### Mean nearest-neighbour distance, surface energy and work function of films that contain carbon

Calculations with PBEsol in Quantum ESPRESSO give the mean nearest-neighbour distance, surface energy and work function of the 7 films that contain carbon listed here.

```
crystal         crystal structure    film  mean nearest-neighbour distance (Å)  surface energy (J/m²)  work function (eV)
Zr5CN4(100)                  C2/m  18.7 Å                               2.2169                   2.85               3.709
TaNbC2(11-20)                R-3m   9.4 Å                               2.1542                   3.47               3.994
ZrHfC2(10-10)                R-3m   5.7 Å                               2.1317                   4.03               3.956
TiNbC2(11-20)                R-3m   4.6 Å                               2.1300                   3.81               3.958
HfTa2C3(10-10)              P-3m1   8.3 Å                               2.0820                   4.08               4.542
TiC(110)              zinc blende   5.0 Å                               1.9715                   2.10               3.531
V2C(010)                     Pbcn   8.5 Å                               1.9577                   3.72               3.646
```

The work function generally follows the surface energy. A higher surface energy usually comes with a larger work function, though not in every case. ZrHfC2(10-10) and TaNbC2(11-20) go against this tendency. The surface energy of ZrHfC2(10-10) is higher (4.03 J/m² against 3.47 J/m²), while its work function is smaller: 3.956 eV against 3.994 eV. The largest work function in the table belongs to HfTa2C3(10-10) (4.542 eV), the smallest to TiC(110) (3.531 eV).